Below are the density and longitudinal speed of sound of 14 crystals that contain gallium. We calculated them with MACE-MPA-0, using MACE 0.3.16.

```
crystal              density (g/cm³)  longitudinal speed of sound (km/s)
Zn2GaAgS4 (Aem2)                 4.3                                4.78
Al3GaO6 (R3)                     4.5                                9.35
Al2Ga2Sb2PN (P2)                 4.6                                4.37
GaInB2N4 (P2/m)                  4.7                                6.46
AlGaAg2Se4 (I-4)                 5.1                                3.70
AlGa2InSb4 (Pm)                  5.1                                3.93
MgGa4CdO8 (F-43m)                5.7                                6.47
LaAl2Ga5O12 (R3)                 5.8                                6.94
TaNbGa2O8 (I-4m2)                6.6                                6.92
Ga2Ni3Sn2 (Cm)                   8.0                                4.28
Lu2GaInO6 (P-6m2)                8.0                                5.56
ZrGaCo2 (Heusler)                8.4                                5.76
ScTaGa2Pd2 (Pmc2_1)              9.6                                4.50
AlGa7Pt4 (P-43m)                10.0                                3.42
```

AlGa7Pt4 has the highest density in the table, at 10.0 g/cm³. Zn2GaAgS4 has the lowest density, at 4.3 g/cm³. Knowing the density of a crystal here does not help to guess its longitudinal speed of sound.